Computed values of lattice parameter a and shear modulus for crystals of space group P-4m2 that contain tin

The table below lists the lattice parameter a and shear modulus of 7 crystals of space group P-4m2 that contain tin, as calculated with r2SCAN in VASP.

```
crystal  a (Å)  shear modulus (GPa)
CdSnAs2   4.28                 24.7
GeSnPb2   4.63                 17.8
Si7Sn     3.94                 60.3
SiSn3     4.44                 31.5
Ge3Sn     4.17                 42.0
Si2GeSn   4.08                 50.3
SiGe2Sn   4.11                 47.0
```

A larger lattice parameter a is usually accompanied by a lower shear modulus in this table. Not every crystal fits. SiSn3 has a larger lattice parameter a than CdSnAs2 (4.44 Å against 4.28 Å), but a higher shear modulus (31.5 GPa against 24.7 GPa). Among the crystals in the table, Si7Sn has the highest shear modulus, at 60.3 GPa, while GeSnPb2 has the lowest, at 17.8 GPa.